Using SCAN as implemented in GPAW, we computed the minimum direct gaps of 11 crystals that contain magnesium. The table below summarizes these values. All structures had previously been relaxed with r2SCAN, a different method from the one used for the properties. The mean atomic mass listed here is fixed by the formula and is therefore not an outcome of the calculations.

| crystal | minimum direct gap (eV) | mean atomic mass (u) |
|---|---|---|
| MgTiN2 (P3m1) | 2.135 | 25.05 |
| MgS2 (R-3m) | 1.482 | 29.48 |
| MgZn3O4 (P-4m2) | 1.640 | 35.56 |
| Mg2InCuS4 (I-42m) | 1.488 | 44.40 |
| Mg2AlCuSe4 (I-42m) | 1.911 | 56.88 |
| MgHfN2 (P3m1) | 3.660 | 57.70 |
| MgZnPI (Pmm2) | 2.495 | 61.89 |
| BaMgAsF (P4/nmm) | 1.911 | 63.89 |
| CaMg2CdSe4 (Cm) | 2.447 | 64.62 |
| MgZn2TeSe2 (P3m1) | 0.932 | 73.43 |
| CaMg2CdTe4 (Cm) | 2.158 | 88.94 |

The values of the minimum direct gap span from 0.932 eV, found for MgZn2TeSe2, to 3.660 eV, found for MgHfN2. Sorting the crystals by minimum direct gap brings no visible order to their mean atomic mass. The minimum direct gap of MgTiN2 (2.135 eV) is close to that of CaMg2CdTe4 (2.158 eV), whereas their mean atomic mass is clearly different (25.05 u and 88.94 u).